This table covers 10 films with (010) faces. It shows the band gap, electron affinity and surface energy of each. The values were computed with r2SCAN, using the unnamed plane-wave code.

| crystal | crystal structure | film | band gap (eV) | electron affinity (eV) | surface energy (J/m²) |
|---|---|---|---|---|---|
| SiGeSnN4(010) | P2_1/m | 7.9 Å | 0.469 | 5.39 | 2.009 |
| AlGaIn2P4(010) | Cm | 6.0 Å | 0.895 | 4.73 | 0.870 |
| Ag2SiSe3(010) | Cmc2_1 | 10.8 Å | 1.441 | 4.10 | 0.214 |
| Lu2Se3(010) | Immm | 11.0 Å | 1.931 | 3.91 | 0.444 |
| BaSe2(010) | C2/c | 4.8 Å | 1.651 | 3.82 | 0.447 |
| MgZn3O4(010) | Cm | 6.5 Å | 2.262 | 3.73 | 1.248 |
| YS2(010) | C2/m | 4.3 Å | 2.368 | 3.23 | 0.659 |
| ZrO2(010) | P2_1/c | 5.2 Å | 2.661 | 1.31 | 2.530 |
| BaH2(010) | Pnma | 4.1 Å | 3.245 | 1.21 | 0.457 |
| NaHO(010) | P2_1/m | 11.8 Å | 3.238 | 1.12 | 0.509 |

The largest band gap belongs to BaH2(010), with 3.245 eV. The smallest belongs to SiGeSnN4(010), with 0.469 eV. The band gap mostly falls as the electron affinity grows. A few crystals may break this pattern. An exception: Lu2Se3(010) has an electron affinity of 3.91 eV, above the 3.82 eV of BaSe2(010). Its band gap, 1.931 eV, is larger than the 1.651 eV of BaSe2(010).